## Summary of longitudinal speed of sound, shear modulus and elastic constant C33 in crystals of space group I-4m2 that contain nitrogen

The table lists longitudinal speed of sound, shear modulus and elastic constant C33 for 13 crystals of space group I-4m2 that contain nitrogen, calculated with PET-OMat-S in UPET. Unlike the other columns, the mean atomic mass follows from the formula alone.

```
crystal    longitudinal speed of sound (km/s)  mean atomic mass (u)  shear modulus (GPa)  C33 (GPa)
Hf4CN2                                   5.47                 107.7                  132      430.6
Ga2InSbN2                                4.16                  67.3                   17       94.9
YScIn2N4                                 6.55                  52.4                   93      276.5
Al2InAsN2                                6.12                  45.3                   50      163.1
Al3As2N                                  6.63                  40.8                   55      117.0
AlGa2P2N                                 6.68                  40.4                   57      143.7
Al5In2N7                                 8.00                  33.0                   93      228.3
Al5As2N3                                 7.09                  32.7                   50      149.9
Ga3B2N5                                  8.70                  30.1                  140      414.9
Al3P2N                                   8.47                  26.2                   60      141.8
ScAl2N3                                  9.10                  23.5                   77      235.2
Al3PN2                                   9.09                  23.3                   74      184.5
B3PN2                                   12.69                  15.2                  207      529.7
```

Values of elastic constant C33 run from 94.9 GPa (Ga2InSbN2) up to 529.7 GPa (B3PN2). Crystals whose elastic constant C33 is higher tend to have a higher shear modulus as well. One case against the tendency is Al2InAsN2 versus Al3P2N: elastic constant C33 163.1 GPa against 141.8 GPa, but shear modulus 50 GPa against 60 GPa, so the shear modulus of Al2InAsN2 is lower.